For 13 crystals of space group F-43m, the table gives the band gaps obtained from LAK calculations in VASP. The crystal structures had been relaxed with r2SCAN before these calculations. The column of mean atomic mass needs no calculation, since it follows from the formula.

```
crystal      band gap (eV)  mean atomic mass (u)
Li2InCd               0.00                 60.28
Ta4AlTe4Se4           0.00                121.31
SnSiO4                3.73                 35.13
LaAlSnPbO6            4.20                 58.78
LaTiAlPbO6            3.16                 51.70
InNiAgAu              0.00                119.59
CsRbIn2Cl6            1.94                 66.07
Au8S                  0.00                178.65
NaLaHfTiO6            3.12                 48.43
Ta4InTe4Se4           0.00                128.07
CsRbAl2Cl6            2.54                 48.50
NaLaZrHfO6            3.46                 52.76
In2AsP                0.99                 83.88
```

Taken over the whole table, a smaller band gap is mostly found together with a higher mean atomic mass. With a mean atomic mass of 58.78 u, LaAlSnPbO6 exceeds NaLaHfTiO6 (48.43 u) in this respect, yet the band gap of LaAlSnPbO6, 4.20 eV, is larger than that of NaLaHfTiO6, 3.12 eV. Of the entries, 5 contain oxygen, and their mean band gap is 3.53 eV, compared with 0.68 eV for the remaining crystals.